A table of elastic constant C11, formation energy and elastic constant C33 for crystals that contain phosphorus

To get a feel for how such data can be read, we start from a table of 17 crystals that contain phosphorus. Their elastic constant C11, formation energy and elastic constant C33 were calculated with PET-OMAD-S in UPET 0.3.1.

```
crystal     structure  C11 (GPa)  formation energy (eV/atom)  C33 (GPa)
AlP          wurtzite      140.9                       -0.56     161.51
CdGeSbP           R3m       38.4                        0.19      91.00
AlGa3SbP3         R3m      130.9                       -0.31     138.87
In8As4PN3         R3m      103.3                        0.06     130.79
In2SbP           R-3m       98.2                       -0.01      81.66
In3As2P         I-4m2       98.4                       -0.20      78.69
Al3AsP2         P-3m1      154.9                       -0.33     140.12
Ga3InP4         P-4m2      133.4                       -0.34     109.53
AlGa2In2P5        R3m      126.6                       -0.32     143.57
TaNbP2            P-6      170.7                       -0.43     267.59
Re3P2S3         P-62m      327.4                       -0.02     233.28
Al5SbAs2P2        R3m      117.2                       -0.39     134.49
In2BSb2P         P3m1       85.3                        0.22     131.92
Nb4PC2S         P-6m2      325.4                       -0.91     318.72
CaSnPN            R3m       68.1                       -0.39     148.66
Ga3InP4         I-42m      108.6                       -0.34     109.75
Al3PN2           P3m1      222.7                       -0.90     317.45
```

In most cases, the crystal with the higher elastic constant C33 of a pair is also the one whose formation energy is lower, so one property tends to fall as the other rises. An exception can be found in Re3P2S3 and Al5SbAs2P2. With 233.28 GPa, Re3P2S3 has a higher elastic constant C33 than Al5SbAs2P2 with 134.49 GPa, yet its formation energy (-0.02 eV/atom) is higher than the formation energy of Al5SbAs2P2 (-0.39 eV/atom). Al5SbAs2P2 and In2BSb2P are close in elastic constant C33, at 134.49 GPa and 131.92 GPa, but they differ clearly in formation energy, which is -0.39 eV/atom for Al5SbAs2P2 and 0.22 eV/atom for In2BSb2P.